Computed volume per atom and maximum atomic spin moment for crystals of space group Cm

Below are 8 crystals of space group Cm. Their volume per atom and maximum atomic spin moment were calculated with PBE. The program was the unnamed code. Unlike the other values, the mean atomic mass is fixed by the formula.

| crystal | mean atomic mass (u) | volume per atom (Å³) | max. spin moment of an atom (μB) |
|---|---|---|---|
| NiCu2Ru | 71.7 | 12.3 | 0.287 |
| Ce2TaPO8 | 51.7 | 12.5 | 0.885 |
| TaV2MoO8 | 42.2 | 12.8 | 1.360 |
| AlFe3Co | 50.7 | 11.8 | 2.308 |
| FePdPt | 119.1 | 14.6 | 3.164 |
| Mn2PI | 66.9 | 21.5 | 3.640 |
| MnFe4Pd11 | 90.6 | 14.7 | 3.741 |
| MnAlGaFeF10 | 28.4 | 13.0 | 4.081 |

Crystals with a larger maximum atomic spin moment mostly have a larger volume per atom as well. Not every pair follows the trend. For AlFe3Co, the maximum atomic spin moment is 2.308 μB and the volume per atom is 11.8 Å³. For Ce2TaPO8, they are 0.885 μB and 12.5 Å³. So AlFe3Co has the larger maximum atomic spin moment but the smaller volume per atom.